# Calculated band gap and effective electron mass of crystals that contain zinc

The data cover 11 crystals that contain zinc. Their band gap and effective electron mass were computed in GPAW at the PW91 level. These calculations start from structures relaxed with PBEsol. Some crystals in this list exist only on paper. The calculations do not show whether they can be made.

```
crystal              band gap (eV)  electron mass (mₑ)
ZnHgS2 (P3m1)                  0.4                0.07
MgZnGe2O6 (R3)                 3.0                0.28
Zn4SeS3 (P-43m)                1.9                0.16
ZnCdC2O6 (R-3)                 3.3                0.75
Zn2Cd2GeSnO8 (Pmm2)            0.7                0.17
HfZnO3 (R3c)                   3.7                0.40
ZnCdGeO4 (Pmma)                0.8                0.18
Sr3CaZn2N4 (Amm2)              0.9                0.35
ZnS (P6_3mc)                   2.2                0.18
Sr2ZnN2 (I4/mmm)               0.9                0.34
CsZnCl3 (R-3m)                 3.1                0.47
```

As a rule, a larger band gap comes with a larger effective electron mass. The trend is clear but not strict. Zn4SeS3 and ZnCdGeO4 form an exception. The band gap of Zn4SeS3 is 1.9 eV, against 0.8 eV for ZnCdGeO4. The effective electron mass of Zn4SeS3 is 0.16 mₑ, which is smaller than the 0.18 mₑ of ZnCdGeO4. The largest band gap in the table belongs to HfZnO3, at 3.7 eV. The smallest belongs to ZnHgS2, at 0.4 eV.